Crystals that contain sodium: Young's modulus and Poisson's ratio

For 6 crystals that contain sodium, the Young's modulus and Poisson's ratio were calculated in SIESTA at the PW91 level and are listed in the table.

| crystal | structure | Young's modulus (GPa) | Poisson's ratio |
|---|---|---|---|
| NaLiS | half-Heusler | 37.46 | 0.3105 |
| Na3LiBr4 | P-43m | 4.31 | 0.4490 |
| Na3LiI4 | P-43m | 1.69 | 0.4753 |
| NaLiNb2O6 | R3 | 110.83 | 0.3167 |
| NaBiTe2 | R-3m | 43.05 | 0.2706 |
| Cs2NaInF6 | Fm-3m | 52.90 | 0.2677 |

Sorting by Poisson's ratio roughly reverses the order by Young's modulus: a higher Poisson's ratio mostly goes with a lower Young's modulus. NaLiNb2O6 and NaBiTe2 break the pattern. NaLiNb2O6 has the higher Poisson's ratio, 0.3167 to 0.2706, but its Young's modulus is higher, 110.83 GPa to 43.05 GPa. At the two ends of the Poisson's ratio range are Na3LiI4, with 0.4753, and Cs2NaInF6, with 0.2677.